# Table of effective hole mass and ionisation energy for single layers

Below are calculated values of effective hole mass and ionisation energy for 6 single layers. The calculations used r2SCAN in VASP. LDA was used for the preceding structure relaxation.

```
crystal,hole mass (mₑ),ionisation energy (eV)
Ge2SeS,0.1,4.3
MnSnP2Se6,0.5,5.1
Cd2SeS,0.3,5.1
MnSnP2Se4S2,0.5,5.2
Sb2S3,1.7,5.4
MnSnP2S6,0.7,5.5
```

The ionisation energy is highest for MnSnP2S6, with 5.5 eV. It is lowest for Ge2SeS, with 4.3 eV. In this table, the ionisation energy tends to be higher where the effective hole mass is larger. Compare Sb2S3 with MnSnP2S6. The effective hole mass of Sb2S3 is larger, at 1.7 mₑ versus 0.7 mₑ. Its ionisation energy, at 5.4 eV versus 5.5 eV, is lower all the same.